# Computed degree of spin polarisation near the Fermi level, density of states near the Fermi level and maximum atomic spin moment for crystals that contain indium

The 17 crystals that contain indium in the table below were treated with PBE in GPAW 26.7.0, and their calculated degree of spin polarisation near the Fermi level, density of states near the Fermi level and maximum atomic spin moment are listed. All calculations were carried out on structures relaxed beforehand with PBEsol.

| crystal | degree of spin polarisation (%) | DOS within 0.2 eV of the Fermi level (states/eV per atom) | max. spin moment of an atom (μB) |
|---|---|---|---|
| V2In3As3 (R32) | 24 | 0.48 | 1.848 |
| In2Co3Ag3Bi2 (Pmm2) | 34 | 0.51 | 1.235 |
| Ti3InO6 (R3) | 56 | 0.51 | 0.733 |
| La2InRuO6 (I4/m) | 99 | 0.55 | 0.750 |
| In8CdFe (C222) | 28 | 0.56 | 1.724 |
| Li4In2CoAg (R3m) | 29 | 0.56 | 0.593 |
| ScInCo6N2 (P4/mmm) | 19 | 0.60 | 0.952 |
| AlInCo6N2 (P4/mmm) | 20 | 0.71 | 0.791 |
| GaInCo6N2 (P4/mmm) | 22 | 0.71 | 0.785 |
| InCo6BiN2 (P4/mmm) | 58 | 0.72 | 1.036 |
| In2Co3Pd3Bi2 (Pmm2) | 25 | 0.74 | 1.317 |
| In2Fe3 (R-3m) | 46 | 0.83 | 2.055 |
| In3Ni4Au (P-6m2) | 53 | 0.98 | 0.629 |
| CeIn3Hg2Rh (P-4m2) | 55 | 1.22 | 0.539 |
| CeIn3Cd2Rh (P-4m2) | 57 | 1.26 | 0.550 |
| In2Co3Ni (Amm2) | 66 | 1.31 | 1.480 |
| InCo2Ni (Cmmm) | 75 | 1.51 | 1.201 |

Values of the maximum atomic spin moment range from 0.539 μB for CeIn3Hg2Rh to 2.055 μB for In2Fe3. No clear relationship between the degree of spin polarisation near the Fermi level and the maximum atomic spin moment is apparent in this table.